Defect formation energy, gap between filled and empty levels and outward shift of the neighbours for a set of point defects in crystals that contain oxygen

The table below lists the defect formation energy, gap between filled and empty levels and outward shift of the neighbours of 12 point defects in crystals that contain oxygen, all calculated with PBEsol in VASP.

| crystal | crystal structure | defect | defect formation energy (eV) | gap between filled and empty levels (eV) | mean outward shift of neighbours (Å) |
|---|---|---|---|---|---|
| GeSn3O8 | Cmmm | Sn vacancy (site 1 of 2), cell of 23 atoms | 11.71 | 0.000 | 0.10 |
| Ba3HfTi2O9 | Cm | Ba vacancy (site 1 of 3), cell of 29 atoms | 8.78 | 0.000 | 0.02 |
| InGaZnO4 | R3m | Ga vacancy, cell of 27 atoms | 8.60 | 0.000 | 0.17 |
| MgZnO2 | R-3m | Mg vacancy, cell of 27 atoms | 7.23 | 0.000 | 0.18 |
| LiAlO2 | R-3m | O vacancy, −0.75% biaxial strain in the (0001) plane, cell of 27 atoms | 6.91 | 4.222 | 0.01 |
| Mg3ZnO4 | Pm | O vacancy (site 3 of 4), cell of 31 atoms | 6.21 | 1.800 | 0.01 |
| LiGaSiO4 | C2/m | O vacancy (4-fold site), cell of 27 atoms | 5.22 | 2.559 | -0.17 |
| CsAlMo2O8 | P-3m1 | Al-on-Mo antisite, cell of 36 atoms | 5.16 | 0.624 | -0.03 |
| HfTiGe2O8 | Immm | O vacancy (next to 2 Ge and 1 Ti), cell of 35 atoms | 4.45 | 0.000 | 0.08 |
| NaInO2 | R-3m | O vacancy, cell of 27 atoms | 4.33 | 1.485 | 0.02 |
| HfTi2GeO8 | Cmm2 | O vacancy (site 1 of 4), cell of 23 atoms | 3.97 | 0.794 | 0.09 |
| SiGeO4 | Pmmm | Si-on-Ge antisite (site 2 of 2), cell of 36 atoms | -3.22 | 3.006 | -0.07 |

The outward shift of the neighbours and the gap between filled and empty levels run roughly against each other: a larger outward shift of the neighbours usually comes with a smaller gap between filled and empty levels. An exception is found in the O vacancy in HfTi2GeO8 and the Ba vacancy in Ba3HfTi2O9, where the crystal with the larger outward shift of the neighbours, the O vacancy in HfTi2GeO8 (0.09 Å against 0.02 Å), has the larger gap between filled and empty levels, 0.794 eV against 0.000 eV. A further exception is found for the O vacancy in LiAlO2 and the O vacancy in LiGaSiO4. The outward shift of the neighbours of the O vacancy in LiAlO2 is larger (0.01 Å against -0.17 Å), yet its gap between filled and empty levels is larger (4.222 eV against 2.559 eV). Of the crystals listed, the Mg vacancy in MgZnO2 has the largest outward shift of the neighbours, 0.18 Å, and the O vacancy in LiGaSiO4 the smallest, -0.17 Å. We treat the defects as neutral and give their energies for the exchange of atoms with the pure elements.